## Films with (110) faces: density of states near the Fermi level and net spin moment per atom

For 10 films with (110) faces, the table gives the density of states near the Fermi level and net spin moment per atom obtained from WC calculations in FLEUR MaX-R8.1. Structures used here come from an earlier relaxation with PBE.

\begin{tabular}{lrrrr}
\hline
crystal & crystal structure & film & DOS within 0.2 eV of the Fermi level (states/eV per atom) & net moment per atom (μB) \\
\hline
Ni2Pd7(110) & – & 12 Å, Ni at the surface & 1.75 & 0.4 \\
Co2Pd7(110) & – & 12 Å, Co at the surface & 1.63 & 0.7 \\
Nb3Fe2(110) & – & 12 Å, Fe at the surface & 1.45 & 0.9 \\
MnNi2(110) & – & 8 Å, Ni at the surface & 1.18 & 1.6 \\
MnFeNi(110) & – & 8 Å, Fe at the surface & 1.17 & 2.3 \\
FeCo(110) & – & 8 Å, Co at the surface & 1.02 & 2.2 \\
AlFe3(110) & Fm-3m & 8.1 Å & 1.00 & 1.7 \\
FeNi(110) & P4/mmm & 8.9 Å & 0.91 & 1.7 \\
Al2FeNi3(110) & – & 12 Å, Fe at the surface & 0.67 & 0.6 \\
MnAl2Cu(110) & P4/mmm & 8.0 Å & 0.58 & 0.7 \\
\hline
\end{tabular}

Of all entries, Ni2Pd7(110) shows the highest density of states near the Fermi level and MnAl2Cu(110) the lowest, with 1.75 states/eV per atom and 0.58 states/eV per atom respectively. In this table, the net spin moment per atom and the density of states near the Fermi level show no clear relation. The 3 crystals that contain aluminium have a mean density of states near the Fermi level of 0.75 states/eV per atom, the others one of 1.30 states/eV per atom.